The data cover 16 crystals of space group P2. Their band gaps were computed in VASP at the SCAN level. These calculations start from structures relaxed with PBEsol. The column with the mean atomic mass comes from the formula alone.

| crystal | band gap (eV) | mean atomic mass (u) |
|---|---|---|
| ZrSiO4 | 5.107 | 30.6 |
| ZrHfTi2O8 | 3.283 | 41.1 |
| ScGeSbTe4 | 0.000 | 107.1 |
| HfTaMoSi6 | 0.000 | 69.3 |
| SiGeSnSe6 | 0.606 | 77.0 |
| HfTi3O8 | 3.148 | 37.5 |
| Hf2TiTaO8 | 0.000 | 59.5 |
| HfTa2Si2Ge4 | 0.000 | 98.6 |
| Sc2TaNbO8 | 4.161 | 41.0 |
| Y2TaNbO8 | 3.977 | 48.3 |
| TaNbSi4 | 0.000 | 64.4 |
| Zr3HfO8 | 4.910 | 48.3 |
| SiGeSnS6 | 1.422 | 45.8 |
| Hf2TiNbO8 | 0.000 | 52.1 |
| HfGe3O8 | 3.232 | 43.7 |
| HfSiGeO6 | 4.957 | 41.7 |

Split the table by whether the crystals contain oxygen. The 10 that do have a mean band gap of 3.277 eV. The others average 0.338 eV. The band gap mostly falls as the mean atomic mass rises. Crystals with a higher mean atomic mass usually show a smaller band gap. Zr3HfO8 and HfTi3O8 go against this tendency. Zr3HfO8 has the higher mean atomic mass of the two (48.3 u against 37.5 u). Yet its band gap is larger (4.910 eV against 3.148 eV).